**Table of calculated surface energy, work function and density of states near the Fermi level for films that contain niobium**

The table lists the calculated surface energy, work function and density of states near the Fermi level of 18 films that contain niobium. All values were obtained with PBEsol in SIESTA.

| crystal | crystal structure | film | surface energy (J/m²) | work function (eV) | DOS within 0.2 eV of the Fermi level (states/eV per atom) |
|---|---|---|---|---|---|
| TaNb3N4(100) | Imm2 | 7.4 Å | 3.081 | 3.693 | 0.5 |
| NbAl(010) | Cmmm | 6.4 Å | 2.032 | 3.944 | 0.7 |
| TiNbCu2(110) | P4mm | 6.6 Å | 2.428 | 4.088 | 1.1 |
| Nb2V2CN3(100) | Imm2 | 4.3 Å | 3.346 | 3.687 | 0.9 |
| HfTi2NbN4(010) | C2/m | 4.6 Å | 3.091 | 3.189 | 0.6 |
| NbAl2Ni(100) | I-4m2 | 5.7 Å | 2.232 | 3.977 | 0.7 |
| Nb3Au2(001) | I4/mmm | 22.7 Å | 1.994 | 4.378 | 0.8 |
| NbVC2(11-20) | P-6m2 | 6.1 Å | 3.431 | 3.521 | 0.7 |
| Ta5NbC6(100) | C2/m | 9.4 Å | 3.710 | 3.921 | 0.4 |
| TaNbCN(11-20) | R-3m | 7.8 Å | 3.130 | 3.722 | 0.4 |
| Nb2CN(100) | Imm2 | 6.0 Å | 3.372 | 3.635 | 0.6 |
| TiNbO4(100) | Cmmm | 6.6 Å | 0.721 | 4.683 | 0.4 |
| NbP(11-20) | WC type | 8.2 Å | 2.685 | 3.850 | 0.5 |
| Ta2NbSi2Ge4(001) | C222 | 20.0 Å | 2.059 | 4.273 | 0.6 |
| NbPS(001) | Immm | 11.9 Å | 1.495 | 4.908 | 0.3 |
| TaNbC2(11-20) | P-6m2 | 7.4 Å | 2.632 | 3.858 | 0.5 |
| TiNbSi4(010) | Amm2 | 5.3 Å | 2.263 | 4.401 | 0.7 |
| ZrTiNbN3(11-20) | P3m1 | 4.6 Å | 2.924 | 3.051 | 0.6 |

The surface energy ranges from 0.721 J/m² for TiNbO4(100) to 3.710 J/m² for Ta5NbC6(100). The work functions and surface energies in the table are broadly anticorrelated: crystals with a larger work function mostly show a lower surface energy. An exception to this trend is Ta5NbC6(100): its work function is larger than that of ZrTiNbN3(11-20) (3.921 eV vs 3.051 eV), yet its surface energy is higher (3.710 J/m² vs 2.924 J/m²). Among the crystals in the table, 6 contain carbon. Their mean surface energy is 3.270 J/m², while that of the others is 2.250 J/m². The work function of NbAl2Ni(100) is 3.977 eV, close to the 3.921 eV of Ta5NbC6(100), whereas the surface energy is 2.232 J/m² for NbAl2Ni(100) and 3.710 J/m² for Ta5NbC6(100).